### Effective hole mass, effective electron mass and mean nearest-neighbour distance for a set of crystals of space group Cm

Calculations with r2SCAN+D3(BJ) in VASP give the effective hole mass, effective electron mass and mean nearest-neighbour distance for each of the 9 crystals of space group Cm in the table.

```
crystal       hole mass (mₑ)  electron mass (mₑ)  mean nearest-neighbour distance (Å)
BiSb3Te5Se             0.109                0.14                                2.943
Bi4TeSe3S2             0.256                0.16                                2.886
In6Te2Se3S             0.255                0.14                                2.652
GaSb3Te2S4             0.757                0.35                                2.587
Ga2In2Te2SeS           0.258                0.14                                2.533
Mo4Te2SeS5             1.009                0.61                                2.461
Ga2In2SeS3             0.374                0.19                                2.387
Be2IBr3                2.643                0.56                                2.228
AlGaBN3                0.852                0.62                                1.707
```

Of the crystals in the table, BiSb3Te5Se has the largest mean nearest-neighbour distance (2.943 Å) and AlGaBN3 has the smallest mean nearest-neighbour distance (1.707 Å). There is a general trend in the table. When the mean nearest-neighbour distance is larger, the effective hole mass is in most cases smaller. Not every pair follows the tendency. Bi4TeSe3S2 has the larger mean nearest-neighbour distance (2.886 Å, compared with 2.652 Å for In6Te2Se3S), yet its effective hole mass is larger (0.256 mₑ, compared with 0.255 mₑ).